**Crystals that contain oxygen and their band gaps**

The band gaps of 10 crystals that contain oxygen follow. They were calculated with SIESTA 5.4.2, using WC. A relaxation with PBE preceded these calculations. The mass column needs no calculation. The formula fixes it.

| crystal | structure | mean atomic mass (u) | band gap (eV) |
|---|---|---|---|
| VMnO4 | P2_1/c | 28.3 | 0.000 |
| ZrSiO4 | I4_1/a | 30.6 | 4.037 |
| LaYAl2O6 | I-42m | 37.8 | 3.600 |
| ScGaCu2O4 | P-3m1 | 38.2 | 0.866 |
| TaNbO5 | I4mm | 50.6 | 1.129 |
| ZnGaTlO4 | R3m | 57.6 | 0.308 |
| CaPbO3 | cubic perovskite | 59.1 | 0.000 |
| BaCoSO | Cmcm | 61.1 | 0.000 |
| LuIn3O6 | R3 | 61.5 | 1.563 |
| BaCaHf2O6 | P4/mmm | 63.0 | 3.463 |

The band gap does not predict the mean atomic mass here. No clear tendency is visible.